Here we collect the change in volume per atom and substitution energy of 10 point defects in crystals that contain selenium. The values come from calculations with PBE+D3(BJ), run in VASP 6.6.1.

| crystal | crystal structure | defect | change in volume (%) | substitution energy (eV) |
|---|---|---|---|---|
| Mo2SeS3 | C2/m | Fe-doped, cell of 24 atoms | -0.7 | 2.59 |
| Ga2SeS | P6_3mc | P-doped, −1.5% biaxial strain in the (0001) plane, cell of 32 atoms | -1.9 | 1.83 |
| TiSnSe4 | P-3m1 | Al-doped, +1% biaxial strain in the (0001) plane, cell of 24 atoms | -1.1 | 1.53 |
| VSeS | P6_3mc | P-doped, cell of 24 atoms | -0.6 | 1.42 |
| Sb2TeSe2 | R-3m | As-doped, cell of 35 atoms | -1.7 | 0.76 |
| PtTeSe | P3m1 | Al-doped, cell of 27 atoms | 0.9 | -0.18 |
| SnSeS | P3m1 | Cl-doped, cell of 36 atoms | 0.7 | -0.42 |
| WMoSe3S | P3m1 | Nb-doped, cell of 24 atoms | 0.5 | -0.67 |
| BiSb3Te3Se3 | R3m | Ti-doped, cell of 30 atoms | -1.3 | -1.26 |
| Sn2SeS3 | P3m1 | Ti-doped, +1% biaxial strain in the (0001) plane, cell of 24 atoms | -1.1 | -1.75 |

The lowest substitution energy belongs to Ti-doped Sn2SeS3 (-1.75 eV). The highest belongs to Fe-doped Mo2SeS3 (2.59 eV). There is no clear trend between the substitution energy and the change in volume per atom among these crystals. All defects are neutral, and their energies refer to exchange of atoms with the pure elements.